For 14 crystals of three elements, minimum direct gap and volume per atom were calculated with PBEsol using VASP. The results are given below.

| crystal | structure | minimum direct gap (eV) | volume per atom (Å³) |
|---|---|---|---|
| Li2FeO3 | Cmc2_1 | 0.28 | 10.6 |
| BaLiSb | P-6m2 | 0.58 | 30.8 |
| Cd2Sb2O7 | Fd-3m | 0.69 | 12.5 |
| TaNbO5 | Cmcm | 1.27 | 18.8 |
| ScCrO3 | R3c | 1.50 | 10.3 |
| TiZnO3 | I4/mcm | 1.53 | 10.4 |
| LiCuCl2 | Pmn2_1 | 1.60 | 19.2 |
| Zr3Si3N8 | R3 | 2.42 | 11.7 |
| ZnSiO3 | Imm2 | 2.51 | 8.8 |
| Ta2Pb3O8 | C2 | 3.02 | 15.0 |
| ZnCd2F6 | P-3m1 | 3.33 | 12.2 |
| LaTaO4 | Pmn2_1 | 4.26 | 24.0 |
| SiCO4 | C2 | 4.76 | 13.5 |
| CaTiF6 | Fm-3m | 4.82 | 17.4 |

Minimum direct gap and volume per atom show no consistent connection in these data. The mean minimum direct gap is 0.82 eV among the 3 crystals that contain lithium and 2.74 eV among the rest.